## Results for crystals that contain mercury: effective electron mass and density

The table gives effective electron mass and density for 9 crystals that contain mercury, calculated with PBEsol in VASP 6.6.1.

| crystal | electron mass (mₑ) | density (g/cm³) |
|---|---|---|
| BeCd2HgSe4 (Pmm2) | 0.06 | 6.213 |
| MgZnHgTe3 (Cm) | 0.07 | 5.848 |
| Cd3HgS4 (P-4m2) | 0.07 | 5.535 |
| Cd4HgS5 (P3m1) | 0.08 | 5.393 |
| Mg2Cd2HgSe4S (Pm) | 0.08 | 5.095 |
| Cs2HgI4 (P2_1) | 0.42 | 4.861 |
| Mg5Cd2Hg3TeSeS8 (Pm) | 0.13 | 4.675 |
| Cs2CdHgCl6 (Fm-3m) | 0.18 | 4.557 |
| Mg5HgSe5S (Cm) | 0.16 | 3.994 |

Of the crystals listed, BeCd2HgSe4 has the highest density (6.213 g/cm³). The lowest belongs to Mg5HgSe5S (3.994 g/cm³). A higher density tends to go with a smaller effective electron mass, though not in every case. Cs2HgI4 goes against this. Its density is higher than that of Mg5HgSe5S (4.861 g/cm³ against 3.994 g/cm³), yet its effective electron mass is larger (0.42 mₑ against 0.16 mₑ).